**Table of band gaps for crystals that contain lithium**

This table holds calculated band gaps for 10 crystals that contain lithium. The calculations used HSE06@PBE and were run in GPAW 26.7.0. The crystal structures used here had been relaxed beforehand with LDA. The mean atomic mass column is derived from the formulas, not from the calculations.

```
crystal,mean atomic mass (u),band gap (eV)
Li2InCl5 (I4/m),38.2,4.060
Li2Si2O5 (Ccc2),16.7,7.238
LiGe3P3 (Pmc2_1),45.4,1.298
Cs2LiBiCl6 (P4/mmm),69.4,2.053
LiAlTe2 (R-3m),72.3,0.635
Li4SiGe3O10 (P1),24.1,5.764
Li5AgCl6 (C2/m),29.6,5.367
CsLiPb2Cl6 (P4/mmm),76.7,2.240
Na5LiS6 (Amm2),26.2,1.720
LiAsSe2 (Cm),60.0,0.789
```

The largest band gap in the table belongs to Li2Si2O5 (7.238 eV), the smallest to LiAlTe2 (0.635 eV). Crystals with a higher mean atomic mass mostly have a smaller band gap. CsLiPb2Cl6 does not follow this: its mean atomic mass is higher than that of LiGe3P3 (76.7 u against 45.4 u), yet its band gap is larger (2.240 eV against 1.298 eV).